## The mean nearest-neighbour distance and work function of films that contain platinum

The following table presents calculated values of the mean nearest-neighbour distance and work function for 9 films that contain platinum. The calculations were performed in the unnamed code with PBE.

| crystal | crystal structure | film | mean nearest-neighbour distance (Å) | work function (eV) |
|---|---|---|---|---|
| AuPtSn8(010) | C222 | 5.9 Å | 2.8064 | 4.051 |
| Hf4ZnCuPt2(110) | – | 9 Å, Zn at the surface | 2.7876 | 4.247 |
| AuPtGe4Sn4(010) | – | 12 Å, Ge at the surface | 2.7599 | 4.296 |
| PtRu2(001) | Immm | 16.5 Å | 2.6538 | 4.358 |
| Al2GaPtRu2(100) | Cmmm | 4.2 Å | 2.5972 | 4.810 |
| Co2Pt3Rh(101) | P4/mmm | 5.3 Å | 2.4812 | 5.273 |
| HfNi2Pt2As2(001) | – | 8 Å, Pt at the surface | 2.4165 | 4.877 |
| Ni2PtRuSi2Ge2(010) | – | 12 Å, Ru at the surface | 2.3525 | 4.409 |
| NiPtSi2(010) | Pmn2_1 | 5.4 Å | 2.3353 | 5.007 |

The work function and the mean nearest-neighbour distance tend to move in opposite directions: crystals with a larger work function mostly show a smaller mean nearest-neighbour distance. Co2Pt3Rh(101) departs from this tendency: its work function is larger than that of Ni2PtRuSi2Ge2(010) (5.273 eV against 4.409 eV), yet its mean nearest-neighbour distance is larger (2.4812 Å against 2.3525 Å). Among these crystals, the work function is largest for Co2Pt3Rh(101) (5.273 eV) and smallest for AuPtSn8(010) (4.051 eV).